# Crystals that contain caesium: calculated mean nearest-neighbour distance and band gap

The table below collects the calculated mean nearest-neighbour distance and band gap of 10 crystals that contain caesium, obtained with PBEsol in VASP 6.6.1. As a rule, PBEsol gives band gaps that are smaller than measured ones.

```
crystal              mean nearest-neighbour distance (Å)  band gap (eV)
Cs3LiBr4 (Pm-3m)                                  3.4949           3.47
CsHgSb (P6_3/mmc)                                 3.2092           0.00
Cs2SbCl6 (I4_1/amd)                               2.7611           0.00
CsRbSCl6 (F-43m)                                  2.5888           2.20
CsRb3O4 (C2)                                      2.1537           1.78
Cs3KAg4O4 (Imm2)                                  2.3093           1.46
CsGaRe2O6 (P4/mmm)                                1.9891           0.00
CsTiSeO (Pmm2)                                    2.3071           0.00
Cs2CdPbBr5Cl (Pmmm)                               2.9680           0.57
Cs2InHgBr6 (P4/mmm)                               2.9684           0.00
```

For Cs3KAg4O4 and CsTiSeO, the mean nearest-neighbour distance is close (2.3093 Å and 2.3071 Å), whereas the band gap is not (1.46 eV and 0.00 eV). Judging from this table, the mean nearest-neighbour distance says little about the band gap.